## Crystals that contain silicon: elastic constant C11, bulk modulus, longitudinal speed of sound and density

Below are 9 crystals that contain silicon. For each, the table gives elastic constant C11, bulk modulus, longitudinal speed of sound and density as calculated with PBEsol in the unnamed code.

```
crystal    structure  C11 (GPa)  bulk modulus (GPa)  longitudinal speed of sound (km/s)  density (g/cm³)
Si11Sn          P3m1        153               85.78                                7.33             2.81
Si11Ge          P3m1        180               91.73                                8.14             2.61
LaAuSi        P6_3mc        184               94.52                                4.13             8.91
TiMo2SiC4       P3m1        299              209.52                                7.21             5.42
HfWSi           I4mm        305              188.74                                4.74            13.17
Ti2RuSi2      P4/mbm        341              185.87                                7.48             5.88
NbPdSi         P-62m        344              212.00                                6.44             8.47
TiTaSi2C4       P3m1        356              200.35                                7.24             5.81
Ta3SiC2     P6_3/mmc        378              263.32                                5.67            13.04
```

A higher longitudinal speed of sound mostly goes with a lower density in this table. Compare Ti2RuSi2 with TiMo2SiC4. Ti2RuSi2 has the higher longitudinal speed of sound (7.48 km/s against 7.21 km/s), but its density is higher (5.88 g/cm³ against 5.42 g/cm³). Density ranges from 2.61 g/cm³ for Si11Ge to 13.17 g/cm³ for HfWSi.